What follows is a table of 16 crystals of space group Cm that contain phosphorus with their transverse speed of sound and Poisson's ratio. None of the values is measured. All were calculated at the PET-MAD-S 1.6 level using UPET 0.3.1. These results say nothing about whether every crystal here can be made, and some of them exist only on paper.

```
crystal       transverse speed of sound (km/s)  Poisson's ratio
B8PN7                                     9.63            0.133
GaBP2                                     4.76            0.199
WMoAsP3                                   3.71            0.211
TaNb2P3                                   3.77            0.230
AlGa4P4N                                  3.78            0.237
AlGa5As3P2N                               3.24            0.244
Ga5AsP2N2                                 3.51            0.245
AlGa3Bi3P                                 2.08            0.254
Ga3In2P5                                  3.07            0.258
Al5Sb2P3                                  3.39            0.259
Al5InSbAs3P2                              3.11            0.262
Al3Ga2InPN5                               4.30            0.267
Ga2In2SbAsP2                              2.53            0.270
Al3InSb2P2                                2.83            0.274
GaIn3P4                                   2.74            0.281
In5SbAs3P                                 2.14            0.302
```

- No crystal in the table exceeds In5SbAs3P in Poisson's ratio, which reaches 0.302 there, and none falls below B8PN7, at 0.133.
- There is an inverse tendency here: a higher Poisson's ratio usually comes with a lower transverse speed of sound.
- One exception is Al3Ga2InPN5 compared with AlGa5As3P2N. Although the Poisson's ratio of Al3Ga2InPN5 is higher, at 0.267 against 0.244, its transverse speed of sound of 4.30 km/s is higher than the 3.24 km/s of AlGa5As3P2N.